For 16 elemental crystals the table gives mean nearest-neighbour distance and elastic constant C12. The numbers were calculated with r2SCAN, run in the unnamed code.

| crystal | structure | mean nearest-neighbour distance (Å) | C12 (GPa) |
|---|---|---|---|
| C | I4/mmm | 1.5182 | 177 |
| Si | I4/mmm | 2.3436 | 59 |
| Si | R-3 | 2.3520 | 39 |
| Ge | diamond | 2.4567 | 44 |
| Os | hcp | 2.6763 | 240 |
| Ti | P6/mmm | 2.6997 | 85 |
| Au | P6_3/mmc | 2.8918 | 147 |
| Ag | fcc | 2.9025 | 93 |
| Au | fcc | 2.9162 | 147 |
| Li | fcc | 3.0977 | 12 |
| Zr | hcp | 3.1900 | 65 |
| Lu | hcp | 3.3956 | 33 |
| Y | fcc | 3.6044 | 32 |
| Na | I4/mmm | 3.6614 | 8 |
| Na | hcp | 3.7577 | 8 |
| Ca | fcc | 3.9363 | 16 |

A larger mean nearest-neighbour distance usually comes with a lower elastic constant C12 here, with some exceptions. Au (fcc) breaks this: its mean nearest-neighbour distance is larger than that of Si (R-3), 2.9162 Å against 2.3520 Å, yet its elastic constant C12 is higher, 147 GPa against 39 GPa. Compare Au (P6_3/mmc) with Si (I4/mmm) as well. The mean nearest-neighbour distance is larger for Au (P6_3/mmc), 2.8918 Å against 2.3436 Å, yet the elastic constant C12 of Au (P6_3/mmc) is higher: 147 GPa against 59 GPa for Si (I4/mmm).